Below are volumes per atom for 10 crystals of space group P6_3/mmc. The values come from MEAM calculations run in LAMMPS. Unlike the other columns, the mean atomic mass needs no calculation. The formula fixes it.

```
crystal  mean atomic mass (u)  volume per atom (Å³)
Ti3Ni                      51                  15.3
CaMg2                      30                  27.2
CoNi3                      59                  11.0
YMg2                       46                  25.6
TiCo2                      55                  12.1
TiNi3                      56                  12.0
Ti3Al                      43                  17.0
Rh                        103                  13.7
LiMg2                      19                  21.7
Mg3Al                      25                  21.5
```

As a rule, where the volume per atom is larger, the mean atomic mass is lower. The tendency does not always hold. For CaMg2, the volume per atom is larger than for LiMg2 (27.2 Å³ against 21.7 Å³), and still its mean atomic mass is higher (30 u against 19 u). Of all entries, CaMg2 shows the largest volume per atom (27.2 Å³) and CoNi3 the smallest (11.0 Å³). Of the crystals listed, 4 contain magnesium. For them the volume per atom averages 24.0 Å³. The remaining crystals average 13.5 Å³.